# Change in volume per atom, distance to the site's neighbours and gap between filled and empty levels of point defects in crystals that contain gallium

The table below lists change in volume per atom, distance to the site's neighbours and gap between filled and empty levels for 9 point defects in crystals that contain gallium, calculated with HSE06 in VASP.

```
crystal	crystal structure	defect	change in volume (%)	mean distance to neighbours (Å)	gap between filled and empty levels (eV)
GaInO3	P6_3/mmc	25% Al	-1.63	1.89	3.3
YGaO3	P6_3cm	Al-doped, cell of 30 atoms	-0.89	1.90	4.9
GaN	rock salt	12.5% Co	-2.29	2.06	1.5
GaP	zinc blende	B-doped, cell of 54 atoms	-1.93	2.08	2.3
Sc2GaIn2N5	R3m	6.67% C	0.78	2.28	0.0
Ga2CuAgTe2Se2	C2	Sb-doped, cell of 40 atoms	0.15	2.62	0.0
Ga2Te5	I4/m	12.5% Zn	-1.62	2.68	0.0
Ga2In3P5	I-4m2	10% Te	4.44	2.78	0.0
GaCuTe2	I-42d	Cd-doped, cell of 40 atoms	2.55	2.81	0.0
```

Of all entries, Cd-doped GaCuTe2 has the largest distance to the site's neighbours (2.81 Å) and GaInO3 with 25% Al the smallest (1.89 Å). A larger gap between filled and empty levels mostly goes together with a smaller distance to the site's neighbours in this table. One departure from this concerns Al-doped YGaO3 and GaInO3 with 25% Al. Although the gap between filled and empty levels of Al-doped YGaO3 is larger, at 4.9 eV against 3.3 eV, its distance to the site's neighbours is larger, at 1.90 Å against 1.89 Å. The mean distance to the site's neighbours is 2.70 Å among the 3 crystals that contain tellurium and 2.17 Å among the remainder.